Crystals that contain silicon: band gap, Debye temperature and density

The table below lists the band gap, Debye temperature and density of 10 crystals that contain silicon, all calculated with r2SCAN in the unnamed code.

```
crystal                    band gap (eV)  elastic Debye temperature (K)  density (g/cm³)
GdSiO (R-3m)                         0.7                            414              6.3
TiTaSi4 (P2/c)                       0.0                            603              6.7
TiTaSi4 (F222)                       0.0                            607              6.6
Si2GeSn3N8 (Cm)                      1.6                            645              6.4
SiGe2Sn3N8 (Cm)                      1.1                            648              6.7
Si3Sn3N8 (Imm2)                      2.0                            663              6.1
BaSiO3 (cubic perovskite)            2.3                            684              6.5
TiSi2 (Fddd)                         0.0                            742              4.1
Si4SnC5 (P3m1)                       1.1                            905              4.2
Si4GeC5 (P3m1)                       2.0                           1057              3.8
```

Crystals with a higher Debye temperature tend to have a lower density. Not every pair follows this pattern. Although SiGe2Sn3N8 has a higher Debye temperature than GdSiO, 648 K versus 414 K, its density of 6.7 g/cm³ is higher than that of GdSiO, which is 6.3 g/cm³.